In the following table you will find 16 crystals of space group Cm together with their formation energy and mean nearest-neighbour distance. All of these numbers were calculated with MACE-MPA-0 in MACE 0.3.16.

```
crystal,formation energy (eV/atom),mean nearest-neighbour distance (Å)
SnC7,0.609,1.54
B4C,-0.074,1.62
Zn3BeO4,-1.808,1.83
MgCoGe2N4,0.057,1.88
HfNbSiGeO8,-2.611,1.88
ScAl7N8,-1.460,1.91
La2TaPO8,-3.040,1.92
AlIn2N3,-0.400,2.01
Zr3Ti3WN7,-1.483,2.14
Zr2Nb3C2N3,-1.047,2.22
TaNb2N3,-1.092,2.22
Ta2CN,-0.656,2.22
TaNbSe5,-0.457,2.42
ZrTiCu2,-0.078,2.62
GaIn2Sb2As,-0.169,2.63
Sr2Sn2As3Cl3,-1.085,2.84
```

The highest formation energy in the table belongs to SnC7, at 0.609 eV/atom, and the lowest to La2TaPO8, at -3.040 eV/atom. If I sort the crystals by mean nearest-neighbour distance, the formation energies show no clear pattern along the list.

If I take the 3 crystals that contain oxygen, their formation energies average -2.486 eV/atom. For the rest of the table the average is -0.564 eV/atom. A similar mean nearest-neighbour distance does not guarantee a similar formation energy. ScAl7N8 has 1.91 Å and La2TaPO8 has 1.92 Å, but their formation energies are -1.460 eV/atom and -3.040 eV/atom.

These calculations cannot tell us whether every one of these crystals can actually be made. Some are known only on paper.